### Table of substitution energy, distance to the site's neighbours and change in volume per atom for point defects in crystals that contain zinc

I ran SevenNet-0 calculations in SevenNet 0.13.0 for 9 point defects in crystals that contain zinc and collected their substitution energy, distance to the site's neighbours and change in volume per atom in the table below.

```
crystal     crystal structure                                                               defect  substitution energy (eV)  mean distance to neighbours (Å)  change in volume (%)
ZnCdO2                   P3m1                                           La-doped, cell of 36 atoms                    -4.671                             2.28                   2.3
VZn2BAs4                  I-4                                           Si-doped, cell of 32 atoms                    -0.621                             2.39                   2.7
InGaZnO4                  R3m                                            F-doped, cell of 28 atoms                    -0.141                             2.34                   2.2
Zn2Al3InO8                 Cm                                            F-doped, cell of 28 atoms                     0.085                             2.26                   2.4
ZnHgTeSe                 P3m1                                           Sb-doped, cell of 36 atoms                     0.424                             2.71                  -0.2
Ba2ZnAsN               P2_1/m                                           In-doped, cell of 40 atoms                     0.548                             2.19                   1.0
HgZnTe2                  P3m1                                           As-doped, cell of 36 atoms                     0.712                             2.52                  -1.4
LiZnSb                   Pmmn  Cd-doped, +0.5% biaxial strain in the (100) plane, cell of 24 atoms                     1.340                             3.13                   1.4
MgZn2CdO4                P3m1                                            N-doped, cell of 32 atoms                     4.168                             1.98                   0.0
```

- Crystals with a larger change in volume per atom tend to have a lower substitution energy, though not in every case.
- I find that Cd-doped LiZnSb and Sb-doped ZnHgTeSe break the tendency. Cd-doped LiZnSb has the larger change in volume per atom (1.4 % to -0.2 %), while its substitution energy, 1.340 eV, is higher than that of Sb-doped ZnHgTeSe, 0.424 eV.
- I find the largest change in volume per atom for Si-doped VZn2BAs4, 2.7 %, and the smallest change in volume per atom for As-doped HgZnTe2, -1.4 %.

For the defects, which are neutral, the energies assume exchange of atoms with the pure elements.